This entry collects calculated values of the effective electron mass, lattice parameter c, band gap and volume per atom for 6 crystals of space group P31m. All calculations were carried out in ABINIT 10.8.3 at the PBEsol level.

| crystal | electron mass (mₑ) | c (Å) | band gap (eV) | volume per atom (Å³) |
|---|---|---|---|---|
| Al2InB3N6 | 0.59 | 4.83 | 3.098 | 8.89 |
| Al6AsN5 | 0.26 | 5.20 | 2.757 | 11.93 |
| AlIn2B3N6 | 0.31 | 5.01 | 1.990 | 9.63 |
| Mg3Zn3TeSe5 | 0.12 | 6.78 | 1.628 | 25.22 |
| Mg3Zn3Te5Se | 0.11 | 7.23 | 1.023 | 29.48 |
| Ga6AsN5 | 0.13 | 5.40 | 1.004 | 12.85 |

Sorted by volume per atom, the crystals appear in exactly the same order as when sorted by lattice parameter c, without exception. With 7.23 Å, Mg3Zn3Te5Se shows the largest lattice parameter c of the set, while Al2InB3N6, with 4.83 Å, shows the smallest. Band gaps calculated with PBEsol are usually smaller than measured ones.